The volume per atom and density of crystals of space group P6/mmm

We calculated the volume per atom and density of 11 crystals of space group P6/mmm with PBEsol+D4 in VASP 6.6.1, and the results are listed below. The mean atomic mass is not a result of the calculations. It follows directly from the formula.

```
crystal,volume per atom (Å³),density (g/cm³),mean atomic mass (u)
CeRh3B2,12.77,10.2,78.41
Hf,21.16,14.0,178.49
HfB2,9.60,11.5,66.70
MgB2,9.31,2.7,15.31
Si,14.42,3.2,28.09
Ti,16.26,4.9,47.87
TiB2,8.24,4.7,23.16
SiTe,22.72,5.7,77.84
ScSi2,16.07,3.5,33.71
TlBi2,29.65,11.6,207.45
ZrB2,9.95,6.3,37.61
```

A higher mean atomic mass mostly goes with a larger volume per atom here, although the trend is not strict. Not all crystals follow this pattern. The mean atomic mass is higher for CeRh3B2 (78.41 u) than for Ti (47.87 u), whereas the volume per atom of CeRh3B2 (12.77 Å³) is smaller than that of Ti (16.26 Å³). The mean atomic mass of CeRh3B2, 78.41 u, is very close to that of SiTe, 77.84 u. Their volume per atom is not: 12.77 Å³ for CeRh3B2 and 22.72 Å³ for SiTe.